# Point defects in crystals that contain carbon: density of states near the Fermi level and outward shift of the neighbours

For 18 point defects in crystals that contain carbon, the density of states near the Fermi level and outward shift of the neighbours were calculated with PBEsol. The calculations were run in the unnamed plane-wave code, and the results are collected in the table below.

| crystal | crystal structure | defect | DOS within 0.4 eV of the Fermi level (states/eV per atom) | mean outward shift of neighbours (Å) |
|---|---|---|---|---|
| GePb4C3 | P-4m2 | C-on-Pb antisite (next to 2 C), cell of 32 atoms | 0.2 | -0.458 |
| Si5C3 | P3m1 | C vacancy (site 2 of 3), cell of 31 atoms | 0.1 | -0.271 |
| YNi2B2C | I4/mmm | B vacancy, cell of 29 atoms | 0.3 | -0.208 |
| HfTaC2 | R-3m | Ta-on-Hf antisite, cell of 28 atoms | 0.3 | -0.032 |
| CrAlMoC | P6_3mc | Al-on-Mo antisite, cell of 32 atoms | 0.7 | -0.024 |
| Zr2CN | P4/mmm | C-on-N antisite, cell of 32 atoms | 0.2 | -0.009 |
| TaWC | P3m1 | W-on-Ta antisite, cell of 27 atoms | 0.4 | 0.001 |
| Nb4C3 | R-3m | Nb vacancy (3-fold site), cell of 27 atoms | 0.4 | 0.006 |
| Ta3Nb3C2N4 | Cm | C vacancy (next to 2 Nb and 4 Ta), cell of 35 atoms | 0.3 | 0.016 |
| V2AlC | P6_3/mmc | Al-on-V antisite, cell of 32 atoms | 0.5 | 0.030 |
| Hf8C5 | R-3m | C vacancy (site 3 of 3), cell of 25 atoms | 0.4 | 0.052 |
| ScNbC2 | R-3m | Sc-on-Nb antisite, cell of 28 atoms | 0.2 | 0.052 |
| TiTaCN | R3m | N vacancy, cell of 27 atoms | 0.4 | 0.054 |
| HfTa4C5 | C2/m | C vacancy (next to 2 Hf and 4 Ta), cell of 29 atoms | 0.3 | 0.079 |
| HfNbC2 | P4/mmm | C vacancy (next to 4 Hf and 2 Nb), cell of 31 atoms | 0.3 | 0.079 |
| SnC | R3m | Sn vacancy (site 4 of 4), cell of 31 atoms | 0.2 | 0.080 |
| Ti3Nb2CN4 | Cm | N vacancy (site 3 of 4), cell of 29 atoms | 0.4 | 0.084 |
| TaSi4C5 | R3m | Si-on-C antisite (site 5 of 5), cell of 40 atoms | 0.3 | 0.292 |

The outward shift of the neighbours ranges from -0.458 Å for the C-on-Pb antisite in GePb4C3 to 0.292 Å for the Si-on-C antisite in TaSi4C5. The density of states near the Fermi level and the outward shift of the neighbours appear to vary independently of each other within this set.